**Maximum zone-centre phonon frequency without LO shift and formation energy for crystals of three elements**

Listed here are 9 crystals of three elements with their maximum zone-centre phonon frequency without LO shift and formation energy. I obtained every value from SG4 calculations run in VASP 6.6.1.

```
crystal,"max. phonon at Γ, no LO shift (cm⁻¹)",formation energy (eV/atom)
Sc2GaAg (P4/mmm),243.00,-0.485
Ga2In5Sb7 (R3m),203.34,-0.011
TaNbW2 (Pmmm),255.75,-0.059
AlAgTe2 (P-4m2),339.63,-0.214
Sc2AlGa (P4/mmm),334.06,-0.546
HfCdN2 (I4_1/amd),528.28,-0.772
BiSbSe3 (C2/m),187.77,-0.004
Ga2In5As7 (R3m),252.19,-0.155
InCuSe2 (I-42d),212.08,-0.377
```

Crystals with a higher maximum zone-centre phonon frequency without LO shift mostly have a lower formation energy. The tendency does not hold for TaNbW2 and InCuSe2. Although TaNbW2 has the higher maximum zone-centre phonon frequency without LO shift, 255.75 cm⁻¹ compared with 212.08 cm⁻¹, its formation energy of -0.059 eV/atom is higher than the -0.377 eV/atom of InCuSe2. The 3 crystals that contain indium have a mean maximum zone-centre phonon frequency without LO shift of 222.54 cm⁻¹, against 314.75 cm⁻¹ for the others. I find the largest value of maximum zone-centre phonon frequency without LO shift for HfCdN2, 528.28 cm⁻¹, and the smallest for BiSbSe3, 187.77 cm⁻¹. Although the maximum zone-centre phonon frequency without LO shift of AlAgTe2 (339.63 cm⁻¹) is close to that of Sc2AlGa (334.06 cm⁻¹), their values of formation energy, -0.214 eV/atom and -0.546 eV/atom, are well separated.